Listed here are 13 crystals of three elements together with their longitudinal speed of sound and elastic constant C33, each value having been calculated at the PET-MAD-S 1.6 level in UPET 0.3.1.

```
crystal	longitudinal speed of sound (km/s)	C33 (GPa)
BaLiBi (P-6m2)	2.95	51.44
Ti2AlCu (I4/mmm)	6.08	176.20
Zr2SeC (R-3m)	6.35	300.92
AlInBi2 (P-4m2)	3.24	57.86
ZnAl4Pd (R-3m)	6.05	197.57
MgZrN2 (P3m1)	7.45	345.22
GaBiN2 (P4/mmm)	5.38	273.46
Sc3In2N5 (I4/mmm)	7.71	321.37
B2TeS2 (I4_1md)	6.17	152.56
CaPbF4 (P4/mmm)	4.50	141.17
Ca2NF (P-3m1)	6.07	180.54
Mg4V2O9 (P-3c1)	8.30	297.55
SnPb4Te5 (I4/mmm)	2.94	105.10
```

A higher elastic constant C33 is usually accompanied by a higher longitudinal speed of sound in this table. An exception is GaBiN2 compared with B2TeS2. Its elastic constant C33 is higher: 273.46 GPa versus 152.56 GPa. Its longitudinal speed of sound is lower: 5.38 km/s versus 6.17 km/s. The elastic constant C33 is highest for MgZrN2, with 345.22 GPa, and lowest for BaLiBi, with 51.44 GPa.